Gallium vacancies: outward shift of the neighbours and maximum shift of a host atom

The table holds 12 gallium vacancies with their outward shift of the neighbours and maximum shift of a host atom, all calculated with r2SCAN using VASP.

| crystal | crystal structure | defect | mean outward shift of neighbours (Å) | max. shift of a host atom (Å) |
|---|---|---|---|---|
| GaInAs2 | P-4m2 | Ga vacancy, cell of 31 atoms | -0.178 | 0.21 |
| GaAs | zinc blende | Ga vacancy, cell of 31 atoms | -0.140 | 0.14 |
| AlGaSbAs | P3m1 | Ga vacancy, cell of 35 atoms | -0.113 | 0.43 |
| Ga2InAs3 | P3m1 | Ga vacancy (site 1 of 4), cell of 35 atoms | -0.095 | 0.11 |
| AlGaAsP | Pmm2 | Ga vacancy, cell of 31 atoms | -0.064 | 0.17 |
| LuGa3 | Cu3Au type | Ga vacancy, cell of 31 atoms | -0.040 | 0.07 |
| GaAlP2 | P3m1 | Ga vacancy, cell of 35 atoms | -0.022 | 0.04 |
| AlGa4P5 | R3m | Ga vacancy (site 1 of 4), cell of 39 atoms | -0.016 | 0.04 |
| Al2GaInP4 | R3m | Ga vacancy, cell of 31 atoms | 0.018 | 0.05 |
| LaGaO3 | R-3c | Ga vacancy, cell of 29 atoms | 0.048 | 0.16 |
| GaAlN2 | P3m1 | Ga vacancy (site 2 of 2), cell of 31 atoms | 0.171 | 0.20 |
| GaIn3AsN3 | P3m1 | Ga vacancy, cell of 31 atoms | 0.292 | 0.63 |

I checked whether the outward shift of the neighbours tracks the maximum shift of a host atom, and in this set it does not in any clear way. I get the smallest outward shift of the neighbours for the Ga vacancy in GaInAs2 (-0.178 Å) and the largest outward shift of the neighbours for the Ga vacancy in GaIn3AsN3 (0.292 Å).